The table lists the minimum direct gap, effective electron mass and formation energy of 10 crystals that contain scandium, calculated with PBE in CP2K 2026.2.

```
crystal	minimum direct gap (eV)	electron mass (mₑ)	formation energy (eV/atom)
ScNbO4 (Pmc2_1)	3.254	2.7	-3.0171
LuScTa2O8 (Imm2)	3.381	1.0	-3.2135
ScTa2AlO8 (Imm2)	2.687	0.9	-3.0560
Sc3InO6 (R-3)	3.880	0.6	-3.0137
La2YScO6 (P4/mmm)	1.832	0.5	-3.1244
ScInO3 (R-3c)	1.921	0.3	-2.4003
Sc4InN5 (R3m)	1.803	0.3	-1.2762
YSc3Al2N6 (Cm)	0.732	0.3	-1.5522
ScGaO3 (R3m)	1.941	0.3	-2.4411
LaScIn2O6 (P-6m2)	1.303	0.2	-2.2084
```

ScNbO4 has the largest effective electron mass, 2.7 mₑ, and LaScIn2O6 the smallest, 0.2 mₑ. Effective electron mass and minimum direct gap tend to rise together, with a larger effective electron mass mostly paired with a larger minimum direct gap. ScNbO4 and Sc3InO6 run against this: ScNbO4 has the larger effective electron mass (2.7 mₑ against 0.6 mₑ), yet its minimum direct gap is smaller (3.254 eV against 3.880 eV).